Results for point defects in crystals that contain oxygen: substitution energy, maximum gap near the Fermi level and maximum atomic spin moment

The substitution energy, maximum gap near the Fermi level and maximum atomic spin moment of 9 point defects in crystals that contain oxygen follow, all computed in the unnamed plane-wave code with r2SCAN.

| crystal | crystal structure | defect | substitution energy (eV) | max. gap near the Fermi level (eV) | max. spin moment of an atom (μB) |
|---|---|---|---|---|---|
| Hf3TiO8 | P-43m | Y-doped, cell of 48 atoms | 2.4 | 3.90 | 0.046 |
| AlGaO3 | R-3 | Hg-doped, cell of 40 atoms | 7.0 | 3.51 | 0.188 |
| TiAl2O5 | Cmcm | Zn-doped, cell of 48 atoms | 6.4 | 3.03 | 0.251 |
| TiZnO3 | R-3 | Ag-doped, cell of 40 atoms | 4.0 | 2.41 | 0.447 |
| BaO2 | I4/mmm | B-doped, cell of 24 atoms | 3.0 | 2.15 | 0.080 |
| GeO2 | P3_121 | Ni-doped, cell of 27 atoms | 4.9 | 1.46 | 2.096 |
| Ti2MnNiO6 | R3 | Au-doped, cell of 40 atoms | 3.8 | 1.13 | 3.975 |
| GaInO3 | P6_3/mmc | Co-doped, cell of 40 atoms | 3.0 | 0.66 | 2.958 |
| CuPb2TeO6 | I4/m | P-doped, cell of 50 atoms | 4.6 | 0.37 | 0.635 |

The largest maximum atomic spin moment belongs to Au-doped Ti2MnNiO6 (3.975 μB), the smallest to Y-doped Hf3TiO8 (0.046 μB). As a rule, where the maximum atomic spin moment is larger, the maximum gap near the Fermi level is smaller. Compare Zn-doped TiAl2O5 with B-doped BaO2: the maximum atomic spin moment of Zn-doped TiAl2O5 is larger at 0.251 μB (against 0.080 μB), but its maximum gap near the Fermi level of 3.03 eV is larger than the 2.15 eV of B-doped BaO2. Au-doped Ti2MnNiO6 and P-doped CuPb2TeO6 likewise go against the tendency. The maximum atomic spin moment of Au-doped Ti2MnNiO6 is larger (3.975 μB against 0.635 μB), while its maximum gap near the Fermi level is larger (1.13 eV against 0.37 eV for P-doped CuPb2TeO6).

All defects here carry no charge, and their energies assume exchange of atoms with the pure elements.